### Crystals of space group P4/mmm: elastic constant C33, Young's modulus, elastic constant C12 and volume per atom

We take 7 crystals of space group P4/mmm and compare their elastic constant C33, Young's modulus, elastic constant C12 and volume per atom, calculated with PBEsol using GPAW.

| crystal | C33 (GPa) | Young's modulus (GPa) | C12 (GPa) | volume per atom (Å³) |
|---|---|---|---|---|
| SrCrO2 | 131.72 | 170.1 | 138.55 | 13.3 |
| BaPdO2 | 139.07 | 151.1 | 100.85 | 15.7 |
| TaWC2 | 819.71 | 546.6 | 353.22 | 10.6 |
| Cs2LiInCl6 | 22.46 | 32.9 | 14.52 | 27.9 |
| InCuAg2 | 137.18 | 73.6 | 121.07 | 16.4 |
| BaAlS2F | 134.43 | 138.5 | 48.61 | 18.7 |
| SrCuO2 | 172.62 | 176.4 | 131.30 | 13.0 |

The Young's modulus spans from Cs2LiInCl6, at 32.9 GPa, to TaWC2, at 546.6 GPa. Crystals with a larger volume per atom tend to have a lower Young's modulus, though not in every case. Take BaAlS2F and InCuAg2: the volume per atom is larger for BaAlS2F (18.7 Å³ against 16.4 Å³), but the Young's modulus is higher (138.5 GPa against 73.6 GPa).